**The band gaps of crystals with the cubic perovskite structure**

This section turns to 12 crystals with the cubic perovskite structure, whose band gaps were computed with LDA as implemented in GPAW and are listed in the table that follows. The calculations start from crystal structures that had already been relaxed with PBEsol. The mean atomic mass listed in the table is not a result of the calculations but follows directly from the chemical formula.

| crystal | mean atomic mass (u) | band gap (eV) |
|---|---|---|
| MgNiH3 | 17 | 0.0 |
| CaNiH3 | 20 | 0.0 |
| LaAlO3 | 43 | 3.5 |
| GeSnO3 | 48 | 1.7 |
| KTaO3 | 54 | 2.0 |
| MgAuF3 | 56 | 0.0 |
| MgHgF3 | 56 | 0.0 |
| ScBiO3 | 60 | 0.8 |
| BaSnO3 | 61 | 0.7 |
| LiPbBr3 | 91 | 1.2 |
| RbPbBr3 | 106 | 1.3 |
| CsHgBr3 | 115 | 0.0 |

The 5 crystals that contain oxygen have a mean band gap of 1.7 eV, while the remaining ones have a mean of 0.4 eV. For the crystals considered here, knowing the mean atomic mass says little about the band gap, as no consistent relation between them can be seen.